# Calculated density of states near the Fermi level and work function of films with (100) faces

We calculated the density of states near the Fermi level and work function of 7 films with (100) faces with vdW-DF-C09, using SIESTA. The values are collected below. The crystal structures were relaxed beforehand with PBEsol.

<table>
<tr><th>crystal</th><th>crystal structure</th><th>film</th><th>DOS within 0.2 eV of the Fermi level (states/eV per atom)</th><th>work function (eV)</th></tr>
<tr><td>Pd2Pt3(100)</td><td>C2/m</td><td>8.0 Å</td><td>1.71</td><td>5.335</td></tr>
<tr><td>WP(100)</td><td>Pnma</td><td>5.7 Å</td><td>0.54</td><td>5.068</td></tr>
<tr><td>TaCrO4(100)</td><td>Cmmm</td><td>12.9 Å</td><td>0.33</td><td>4.958</td></tr>
<tr><td>Pt2SiGe(100)</td><td>Pmma</td><td>4.9 Å</td><td>0.17</td><td>4.860</td></tr>
<tr><td>Al4CuRu(100)</td><td>I422</td><td>8.9 Å</td><td>0.56</td><td>4.213</td></tr>
<tr><td>TiSi2(100)</td><td>Fddd</td><td>9.5 Å</td><td>0.55</td><td>3.801</td></tr>
<tr><td>TaNb(100)</td><td>P2_1/m</td><td>8.4 Å</td><td>1.24</td><td>3.559</td></tr>
</table>

The largest work function in the table belongs to Pd2Pt3(100) (5.335 eV), the smallest to TaNb(100) (3.559 eV). We see no clear link between the work function and the density of states near the Fermi level among these crystals.